## Calculated lattice parameter a and density for crystals of space group Im-3m that contain selenium

With PBE in VASP 6.6.1, the lattice parameter a and density were calculated for 13 crystals of space group Im-3m that contain selenium. The results are listed in the table. The mean atomic mass was not calculated here. It is given by the chemical formula alone.

| crystal | a (Å) | density (g/cm³) | mean atomic mass (u) |
|---|---|---|---|
| BeSe3 | 5.359 | 5.3 | 61 |
| Zn3Se | 5.430 | 5.7 | 69 |
| SiSe4 | 6.132 | 5.0 | 69 |
| ZnSe4 | 6.152 | 5.4 | 76 |
| GaSe3 | 5.647 | 5.8 | 77 |
| GaSe4 | 6.213 | 5.3 | 77 |
| AsSe4 | 6.268 | 5.3 | 78 |
| ZrSe3 | 5.637 | 6.1 | 82 |
| SnSe4 | 6.502 | 5.2 | 87 |
| BaCd3Se4 | 7.445 | 6.4 | 99 |
| WSe4 | 6.163 | 7.1 | 100 |
| BiSe4 | 6.718 | 5.7 | 105 |
| Sn4Se | 6.811 | 5.8 | 111 |

The lattice parameter a ranges from 5.359 Å for BeSe3 to 7.445 Å for BaCd3Se4. On the whole, the lattice parameter a is larger in crystals whose mean atomic mass is higher. The trend is not without exceptions. ZrSe3 is an exception. Its mean atomic mass is higher than that of ZnSe4 (82 u against 76 u). Yet its lattice parameter a, 5.637 Å, is smaller than that of ZnSe4, 6.152 Å.